Calculated here with r2SCAN in VASP: density, density of states near the Fermi level and mean nearest-neighbour distance of 9 crystals of four elements, one row per crystal. The mean atomic mass follows from the formula alone and is not an output of the runs.

| crystal | density (g/cm³) | DOS within 0.2 eV of the Fermi level (states/eV per atom) | mean nearest-neighbour distance (Å) | mean atomic mass (u) |
|---|---|---|---|---|
| Pt3IrSi2Ge2 (Pm) | 13.133 | 0.241 | 2.44 | 122.4 |
| Ba2VSbN4 (P4mm) | 6.143 | 0.248 | 2.17 | 62.9 |
| CaZnGeSb2 (P-6m2) | 4.823 | 0.293 | 2.79 | 84.3 |
| Ta2NbMoP4 (P3m1) | 9.041 | 0.299 | 2.51 | 84.3 |
| Hf3TiAl2C2 (P3m1) | 8.652 | 0.301 | 2.40 | 82.7 |
| Nb2VCN2 (P-6m2) | 7.408 | 0.410 | 2.16 | 46.1 |
| CoPtSiGe (P2_1) | 10.898 | 0.417 | 2.38 | 88.7 |
| LaRu2BiO6 (R32) | 8.720 | 0.444 | 2.10 | 64.6 |
| Nb3MoCN2 (I4mm) | 8.280 | 0.510 | 2.14 | 59.2 |

There is a general tendency for a higher density of states near the Fermi level to come with a smaller mean nearest-neighbour distance. Not every pair follows the tendency. The density of states near the Fermi level of CaZnGeSb2 is higher than that of Pt3IrSi2Ge2 (0.293 states/eV per atom versus 0.241 states/eV per atom), while its mean nearest-neighbour distance of 2.79 Å is larger than the 2.44 Å of Pt3IrSi2Ge2. Those that contain carbon, 3 in number, average a density of states near the Fermi level of 0.407 states/eV per atom. For the other crystals the mean is 0.324 states/eV per atom.